Calculations with PET-OMat-S+D3(BJ) in UPET yield the defect formation energy, outward shift of the neighbours and maximum shift of a host atom for 11 point defects in crystals that contain cadmium. These values make up the table.

| crystal | crystal structure | defect | defect formation energy (eV) | mean outward shift of neighbours (Å) | max. shift of a host atom (Å) |
|---|---|---|---|---|---|
| CdAs2 | I4_122 | Cd vacancy, cell of 23 atoms | 1.25 | −0.127 | 0.148 |
| CdGeAs2 | I-42d | Ge-on-As antisite, cell of 32 atoms | 0.62 | −0.035 | 0.065 |
| Cs4CdHgTe2 | R-3m | Te vacancy, −2% biaxial strain in the (0001) plane, cell of 31 atoms | 3.08 | 0.065 | 0.350 |
| MgCd2Te2Se | P3m1 | Te vacancy (next to 4 Cd), cell of 23 atoms | 2.38 | −0.186 | 0.855 |
| Cd4TeSeS2 | R3m | Se-on-S antisite (site 2 of 2), cell of 32 atoms | 0.21 | 0.080 | 0.135 |
| Cd2AsI | R3m | As-on-I antisite, cell of 28 atoms | 1.77 | −0.488 | 0.569 |
| Ga2CdSe4 | I-4 | Se vacancy, +3% biaxial strain in the (001) plane, cell of 34 atoms | 2.43 | −0.198 | 0.650 |
| Cd3Te2Se | P3m1 | Se vacancy, cell of 23 atoms | 2.56 | −0.128 | 0.853 |
| Cd4Te2SeS | Pmm2 | S vacancy, cell of 31 atoms | 2.70 | −0.216 | 0.803 |
| Mg2ZnCdO4 | Cm | Mg-on-Cd antisite, cell of 32 atoms | −3.52 | −0.183 | 0.209 |
| Sc2CdO4 | spinel | Sc-on-Cd antisite, cell of 28 atoms | −4.22 | −0.162 | 0.164 |

The defect formation energy and the maximum shift of a host atom mostly rise together in this table. The Te vacancy in Cs4CdHgTe2 and the Te vacancy in MgCd2Te2Se form an exception. The defect formation energy of the Te vacancy in Cs4CdHgTe2 (3.08 eV) is higher than that of the Te vacancy in MgCd2Te2Se (2.38 eV). Even so, the maximum shift of a host atom of the Te vacancy in Cs4CdHgTe2 (0.350 Å) is smaller than that of the Te vacancy in MgCd2Te2Se (0.855 Å). The 5 crystals that contain tellurium have a mean defect formation energy of 2.19 eV. The others average −0.28 eV. All defects considered here carry no charge. Their energies are given for exchange of atoms with the pure elements.